This table reports the band gaps of 18 crystals that contain indium, calculated with PBE+rVV10L using VASP 6.6.1. Prior to computing the properties, each structure was relaxed with PBEsol. The column of mean atomic masses is derived from the formulas rather than computed.

```
crystal	mean atomic mass (u)	band gap (eV)
Sr3NbInO7 (I4mm)	49	0.00
Al2InN3 (P3m1)	35	1.16
YAl3In2N6 (Cm)	40	1.52
Ga2In4As3P3 (Cm)	76	0.29
AlInP2 (F-43m)	51	1.23
Sr3Al6In2CdSb3 (P31m)	75	0.00
In2CuTe4 (I-4)	115	0.00
Ga2In4Sb2AsP3 (Cm)	84	0.00
Sc4InN5 (R-3m)	36	0.43
In2SiGeO7 (Cm)	40	2.45
YIn2N3 (Immm)	60	0.51
In2Co3Pd3Bi2 (Pmm2)	114	0.00
Ga2InP3 (C222)	58	1.17
In2Co3Pd3Sb2 (Pmm2)	97	0.00
In2CoAuSn6 (C2)	120	0.00
InAlN2 (I-42d)	42	1.38
Ga2InN3 (C222)	49	0.71
In5Sn (R32)	115	0.00
```

Crystals with a larger band gap tend to have a lower mean atomic mass. One deviation concerns AlInP2 and Sc4InN5, where the band gap is larger for AlInP2 (1.23 eV, compared with 0.43 eV for Sc4InN5) but the mean atomic mass of AlInP2 (51 u) is higher than that of Sc4InN5 (36 u). The 3 crystals that contain antimony have a mean band gap of 0.00 eV, compared with 0.72 eV for the rest.